**Table of band gap, surface energy, ionisation energy and electron affinity for films that contain barium**

Each row is one of 19 films that contain barium. The columns hold band gap, surface energy, ionisation energy and electron affinity. The values come from PBE calculations run in VASP 6.6.1.

```
crystal	crystal structure	film	band gap (eV)	surface energy (J/m²)	ionisation energy (eV)	electron affinity (eV)
BaLi2Si(100)	Pmmn	4.7 Å	0.15	0.478	2.43	2.3
Ba2LaTaO6(010)	C2/m	9.2 Å	2.03	1.090	5.00	3.0
BaAl2Si2(010)	Pnma	8.5 Å	0.46	0.774	3.68	3.2
BaSrF4(100)	Pmn2_1	8.0 Å	5.88	0.404	6.98	1.1
BaSb2O6(11-20)	P-31m	10.8 Å	2.16	0.970	6.97	4.8
BaMg2P2(11-20)	P-3m1	6.6 Å	0.79	0.750	3.79	3.0
BaClF(100)	P4/nmm	6.6 Å	4.76	0.416	6.00	1.2
Ba2AgAuBi2(11-20)	P-6m2	5.0 Å	0.70	0.489	3.56	2.9
BaS2(010)	C2/c	7.2 Å	1.19	0.601	3.57	2.4
Ba3BiN(10-10)	P6_3/mmc	13.5 Å	0.43	0.369	3.05	2.6
BaCl2(110)	fluorite	7.7 Å	4.55	0.263	5.97	1.4
Ba2ZnMoO6(110)	Fm-3m	5.8 Å	2.09	0.665	5.25	3.2
BaCd2Sb2(11-20)	P-3m1	9.7 Å	0.65	0.383	3.79	3.1
Ba6SiGeI4(010)	Fdd2	10.7 Å	0.40	0.245	2.63	2.2
BaF2(111)	fluorite	10.9 Å	6.07	0.275	7.25	1.2
BaCdSbF(100)	P4/nmm	7.0 Å	0.46	0.482	3.22	2.8
BaCd2P2(10-11)	P-3m1	3.4 Å	1.20	0.425	3.91	2.7
BaSe(110)	rock salt	4.7 Å	2.47	0.472	4.28	1.8
BaI2(001)	Pnma	10.8 Å	4.11	0.049	6.63	2.5
```

Where the electron affinity is larger, the surface energy is usually higher too. BaCd2Sb2(11-20) and BaS2(010) run against this tendency. The electron affinity of BaCd2Sb2(11-20) is larger, at 3.1 eV against 2.4 eV. Yet its surface energy is lower, at 0.383 J/m² against 0.601 J/m². A further case runs against the tendency. For BaI2(001), the electron affinity is 2.5 eV, and for BaClF(100) it is 1.2 eV. The surface energy of BaI2(001) is lower, at 0.049 J/m² compared to 0.416 J/m² for BaClF(100). The surface energy ranges from 0.049 J/m² for BaI2(001) to 1.090 J/m² for Ba2LaTaO6(010). For the 3 crystals that contain oxygen, the surface energy averages 0.908 J/m². For all others it averages 0.430 J/m².